The following table holds surface energy, work function and density of states near the Fermi level of 19 films that contain rhodium, as computed with r2SCAN in GPAW.

| crystal | crystal structure | film | surface energy (J/m²) | work function (eV) | DOS within 0.2 eV of the Fermi level (states/eV per atom) |
|---|---|---|---|---|---|
| RhB(10-10) | NiAs type | 11.6 Å | 2.47 | 4.362 | 0.185 |
| Al2RhIr(110) | P4/mmm | 8.4 Å | 2.03 | 5.007 | 0.406 |
| Al2NiRh(110) | P4/mmm | 8.3 Å | 1.74 | 4.825 | 0.436 |
| LaRhGe3(100) | I4mm | 8.8 Å | 1.03 | 4.110 | 0.454 |
| Al3NiPtRh(110) | P4mm | 8.3 Å | 1.55 | 4.853 | 0.457 |
| RhSn(001) | P2_13 | 10.3 Å | 1.05 | 4.439 | 0.495 |
| RhGe(001) | Pnma | 9.7 Å | 1.66 | 4.587 | 0.520 |
| YRh2Si2(100) | I4/mmm | 6.0 Å | 2.04 | 4.225 | 0.555 |
| RhPb(10-10) | P6/mmm | 13.1 Å | 0.96 | 4.048 | 0.587 |
| RhPb2(101) | I4/mcm | 11.0 Å | 0.61 | 4.051 | 0.592 |
| LiRh2As(110) | Heusler | 4.1 Å | 1.09 | 4.128 | 0.641 |
| RhO2(110) | rutile | 12.7 Å | 1.41 | 6.652 | 0.701 |
| RhW(100) | Pmma | 13.2 Å | 2.51 | 4.764 | 0.710 |
| RhTe2(001) | Pa-3 | 6.4 Å | 0.51 | 4.644 | 0.894 |
| NbRh(110) | P4/mmm | 6.0 Å | 2.54 | 4.436 | 1.006 |
| BaRh2As2(101) | I4/mmm | 3.8 Å | 0.96 | 4.308 | 1.089 |
| AlRh3(0001) | P6_3/mmc | 6.5 Å | 1.94 | 4.787 | 1.143 |
| Zr2Rh(101) | I4/mcm | 10.5 Å | 1.81 | 3.709 | 1.209 |
| RhRu2(001) | C2/m | 6.1 Å | 2.57 | 4.822 | 1.347 |

For this set, knowing the density of states near the Fermi level tells us little about the work function. A close match in density of states near the Fermi level (0.701 states/eV per atom for RhO2(110), 0.710 states/eV per atom for RhW(100)) goes with a clear difference in work function (6.652 eV against 4.764 eV).